## Comparison of crystals of space group I-42d by band gap and lattice parameter c

Listed are 6 crystals of space group I-42d together with their band gap and lattice parameter c. The numbers come from calculations with HISS+SOC, run in the unnamed code. Unlike the other columns, the mean atomic mass comes from the formula alone and needs no calculation.

| crystal | band gap (eV) | c (Å) | mean atomic mass (u) |
|---|---|---|---|
| LiGaS2 | 4.9 | 10.2345 | 35 |
| MgGeP2 | 2.4 | 10.5533 | 40 |
| GaCuS2 | 2.9 | 10.4666 | 49 |
| CuBSe2 | 2.7 | 9.5447 | 58 |
| LiGaSe2 | 3.6 | 10.7807 | 59 |
| GeSe2 | 2.9 | 9.5145 | 77 |

There is no clear trend linking the band gap to the lattice parameter c in this set. The band gap spans a range from 2.4 eV for MgGeP2 up to 4.9 eV for LiGaS2, which mark the smallest and largest values in the set. If you separate out the 3 crystals that contain gallium, their mean band gap comes to 3.8 eV. The remaining crystals have a mean of 2.7 eV.